The unnamed code was used with HSE03 to calculate the net spin moment per atom and band gap of 7 crystals that contain cobalt. The table gives the results. The geometries were not relaxed in these runs. They had been relaxed with r2SCAN before.

| crystal | structure | net moment per atom (μB) | band gap (eV) |
|---|---|---|---|
| Al2CoO4 | spinel | 0.429 | 4.51 |
| Ti2CoNiO6 | R3 | 0.500 | 3.29 |
| Ga2CoO4 | spinel | 0.429 | 3.06 |
| Fe2CoO4 | spinel | 1.857 | 1.92 |
| ZrCoF6 | Fm-3m | 0.375 | 0.00 |
| LiCo2O4 | spinel | 0.143 | 0.00 |
| CsLiCoF4 | P4/mmm | 0.000 | 0.00 |

Fe2CoO4 has the largest net spin moment per atom in the table, at 1.857 μB. CsLiCoF4 has the smallest, at 0.000 μB. Crystals with a larger net spin moment per atom mostly have a larger band gap as well. Fe2CoO4 and Al2CoO4 break the tendency. With 1.857 μB, the net spin moment per atom of Fe2CoO4 is larger than the 0.429 μB of Al2CoO4. Its band gap, 1.92 eV, is smaller than the 4.51 eV of Al2CoO4.